For 9 crystals that contain germanium, the density, formation energy and mean nearest-neighbour distance were calculated with LDA, using GPAW, and are given below.

| crystal | structure | density (g/cm³) | formation energy (eV/atom) | mean nearest-neighbour distance (Å) |
|---|---|---|---|---|
| Ge5C3 | P-43m | 5.891 | 0.610 | 2.07 |
| Si4Ge3Pb2C3 | P3m1 | 6.237 | 0.537 | 2.13 |
| Ge3P4 | P-43m | 4.192 | 0.020 | 2.35 |
| Si2Ge3 | Cm | 4.295 | 0.013 | 2.38 |
| GeS2 | Pa-3 | 4.393 | −0.140 | 2.42 |
| Ti6Si2Ge | P-62m | 5.087 | −0.708 | 2.55 |
| Cs2Ge2IBr3Cl2 | P1 | 4.484 | −1.410 | 2.78 |
| Ge2TeSe | R-3m | 6.383 | −0.161 | 2.81 |
| GeSb2Te4 | I-4m2 | 6.585 | 0.000 | 2.94 |

The formation energy ranged from −1.410 eV/atom for Cs2Ge2IBr3Cl2 to 0.610 eV/atom for Ge5C3. In most cases, a larger mean nearest-neighbour distance went with a lower formation energy.

GeSb2Te4 and Ti6Si2Ge went against this. With a mean nearest-neighbour distance of 2.94 Å, GeSb2Te4 exceeded Ti6Si2Ge, at 2.55 Å, yet the formation energy of GeSb2Te4 was 0.000 eV/atom and thus higher than the −0.708 eV/atom of Ti6Si2Ge. A pair with nearly equal mean nearest-neighbour distance was Cs2Ge2IBr3Cl2, at 2.78 Å, and Ge2TeSe, at 2.81 Å. The formation energy was −1.410 eV/atom for the first and −0.161 eV/atom for the second.